Calculated band gap and effective hole mass for crystals of three elements

Using Quantum ESPRESSO with TPSS, we computed the band gap and effective hole mass of 12 crystals of three elements. The table gives the values. We did not relax the structures again. They had been relaxed earlier with PBEsol. We did not compute the mean atomic mass. It was obtained from the chemical formula.

<table>
<tr><th>crystal</th><th>band gap (eV)</th><th>hole mass (mₑ)</th><th>mean atomic mass (u)</th></tr>
<tr><td>Li2CN2 (I4/mmm)</td><td>4.228</td><td>1.1</td><td>10.8</td></tr>
<tr><td>MgHF (half-Heusler)</td><td>4.831</td><td>0.9</td><td>14.8</td></tr>
<tr><td>CaHF (half-Heusler)</td><td>5.196</td><td>2.2</td><td>20.0</td></tr>
<tr><td>ScAl3N4 (P3m1)</td><td>3.138</td><td>1.4</td><td>22.7</td></tr>
<tr><td>RbK3H4 (Pm-3m)</td><td>3.564</td><td>1.1</td><td>25.8</td></tr>
<tr><td>Y3Si6N11 (P4bm)</td><td>3.156</td><td>1.5</td><td>29.5</td></tr>
<tr><td>YPO4 (I4_1/amd)</td><td>6.392</td><td>2.8</td><td>30.6</td></tr>
<tr><td>Zr3Si3N8 (R3)</td><td>2.591</td><td>1.5</td><td>33.6</td></tr>
<tr><td>SrHF (half-Heusler)</td><td>5.133</td><td>5.7</td><td>35.9</td></tr>
<tr><td>Rb3KH4 (Pm-3m)</td><td>3.052</td><td>0.9</td><td>37.4</td></tr>
<tr><td>ZrPCl (P-4m2)</td><td>0.564</td><td>0.8</td><td>52.5</td></tr>
<tr><td>BaClF (P4/nmm)</td><td>5.650</td><td>1.6</td><td>63.9</td></tr>
</table>

SrHF came out with the largest effective hole mass, 5.7 mₑ, while ZrPCl had the smallest effective hole mass, 0.8 mₑ. On the whole, the effective hole mass tended to be larger where the band gap was larger. The trend did not hold for MgHF and Zr3Si3N8: MgHF had the larger band gap (4.831 eV, against 2.591 eV for Zr3Si3N8), but its effective hole mass, 0.9 mₑ, was smaller than that of Zr3Si3N8, 1.5 mₑ. We split the table into the 4 crystals that contain fluorine and the rest. Their mean effective hole masses were 2.6 mₑ and 1.4 mₑ. A similar band gap did not mean a similar effective hole mass: CaHF had 5.196 eV and 2.2 mₑ, SrHF had 5.133 eV and 5.7 mₑ. Replacing one element by heavier members of its group gave the series MgHF 0.9 mₑ, CaHF 2.2 mₑ, SrHF 5.7 mₑ. The effective hole mass increased at each step.